This table contains 16 crystals of three elements. Their density and volume per atom were computed with PBEsol in GPAW 26.7.0.

| crystal | density (g/cm³) | volume per atom (Å³) |
|---|---|---|
| CdPbSe2 (R3m) | 6.057 | 32.730 |
| ZnPbTe2 (I4/mcm) | 8.103 | 27.040 |
| GePb3C2 (Cm) | 9.014 | 22.053 |
| Ge2SeS3 (Imm2) | 4.467 | 19.851 |
| MgCd3S4 (Cmmm) | 5.318 | 19.117 |
| Li2Mg3Au (P-3m1) | 4.397 | 17.860 |
| HfTiGe2 (Amm2) | 9.091 | 16.969 |
| MnCoSb (half-Heusler) | 7.800 | 16.721 |
| Ni3Sn2S2 (R-3m) | 7.185 | 15.768 |
| Pt4Si3Ge (R3m) | 12.913 | 15.066 |
| Nb4P3C (Pmmm) | 6.708 | 14.747 |
| Hf3Ge3N8 (Pm) | 7.067 | 14.524 |
| ZrAl2Ru3 (P-3m1) | 8.579 | 14.465 |
| VAlRe2 (F-43m) | 13.341 | 14.013 |
| TiCoGe2 (Pmn2_1) | 7.509 | 13.935 |
| YSc2N3 (Immm) | 5.011 | 12.196 |

The volume per atom shows no clear dependence on the density among these crystals. The mean atomic mass, divided by the volume per atom, yields the density. When the mass is expressed in u and the volume in Å³, the result is multiplied by 1.6605 to obtain g/cm³. A mean volume per atom of 27.274 Å³ is found for the 3 crystals that contain lead. The others average 15.787 Å³. With 32.730 Å³, the volume per atom of CdPbSe2 is the largest in the table. That of YSc2N3, 12.196 Å³, is the smallest.